# Calculated maximum gap near the Fermi level and defect formation energy of point defects in crystals that contain lithium

Each row of the table is one of 13 point defects in crystals that contain lithium. The columns give the maximum gap near the Fermi level and defect formation energy from PBEsol calculations. Quantum ESPRESSO was used for all of them.

| crystal | crystal structure | defect | max. gap near the Fermi level (eV) | defect formation energy (eV) |
|---|---|---|---|---|
| LiYS2 | R-3m | Y interstitial, cell of 29 atoms | 1.51 | −0.9 |
| Na2LiSbO4 | P-6m2 | Li-on-Na antisite, −1% biaxial strain in the (0001) plane, cell of 32 atoms | 0.27 | −0.4 |
| Na4LiF5 | R-3m | Li-on-Na antisite (site 2 of 2), cell of 30 atoms | 6.29 | −0.3 |
| NaLiTaNbO6 | R3 | Li-on-Na antisite, cell of 40 atoms | 3.22 | −0.3 |
| Li2AlInS4 | I-4 | In-on-Al antisite, cell of 32 atoms | 2.66 | 1.4 |
| Li16TaNbP8O | R3 | Li vacancy (site 3 of 8), cell of 26 atoms | 1.79 | 2.2 |
| Li2TaNbO6 | R3 | Nb-on-Li antisite (site 2 of 2), cell of 40 atoms | 2.58 | 2.8 |
| CaLi2SiO4 | I-42m | Ca-on-Li antisite, cell of 32 atoms | 5.00 | 3.1 |
| Li7NbO6 | R3 | Nb interstitial, cell of 29 atoms | 2.41 | 3.3 |
| LiH2N | I-4 | Li vacancy (4-fold site), cell of 31 atoms | 3.06 | 3.7 |
| NaLiAl2Se4 | C222_1 | Al vacancy (site 1 of 2), cell of 31 atoms | 1.23 | 4.4 |
| Li3TaO4 | I-43m | O vacancy (next to 5 Li and 1 Ta), cell of 31 atoms | 3.17 | 6.8 |
| LiLa4AuO8 | Cmmm | Au-on-La antisite (site 2 of 2), cell of 28 atoms | 1.77 | 8.6 |

Compare the defect formation energy with the maximum gap near the Fermi level. No clear pattern connects the two in this table. The range of the maximum gap near the Fermi level runs from 0.27 eV for the Li-on-Na antisite in Na2LiSbO4 to 6.29 eV for the Li-on-Na antisite in Na4LiF5.

Each defect is neutral. The reference for its energy is exchange of atoms with the pure elements.